### Bulk modulus, elastic constant C13 and volume per atom across a set of crystals of four elements

Using SevenNet 0.13.0 at the SevenNet-l3i5+D3(BJ) level, we computed the bulk modulus, elastic constant C13 and volume per atom of 14 crystals of four elements. The table collects these results.

```
crystal             bulk modulus (GPa)  C13 (GPa)  volume per atom (Å³)
HfZn2SnO6 (R3)                  172.33      118.2                  11.6
AlCu2BSe4 (I-4)                  72.75       61.4                  19.0
Sr2HfTiO6 (P4mm)                149.31       84.7                  13.1
ScAlGa2S6 (R3)                   92.59       60.4                  18.4
HfTiZn2O6 (R3)                  188.63      133.2                  11.0
MgCd3Te2Se2 (P3m1)               42.56       30.8                  31.2
Zn2AlAgO4 (I-42m)               122.73      110.1                  12.4
Li2TaOF5 (P3_1)                  56.02       35.7                  11.0
YBe2N2Cl (P-6m2)                139.54       45.2                  11.6
Al2GaInO6 (R3)                  199.99      113.1                   9.8
MgCdSn2O6 (R3)                  139.37       82.2                  12.3
LuScNi2Sb2 (R3m)                121.25       98.0                  19.1
Cu2GeSnO6 (R3)                  190.69      138.2                  10.5
TiSnSe2S2 (P3m1)                 40.29       18.2                  22.2
```

Crystals with a larger volume per atom mostly have a lower bulk modulus, although this is a tendency rather than a strict rule. The tendency does not hold for Sr2HfTiO6 and Li2TaOF5. The volume per atom of Sr2HfTiO6 is larger, 13.1 Å³ against 11.0 Å³, but its bulk modulus, 149.31 GPa, is higher than that of Li2TaOF5, 56.02 GPa. The 3 crystals that contain selenium have a mean volume per atom of 24.1 Å³, the others one of 12.8 Å³.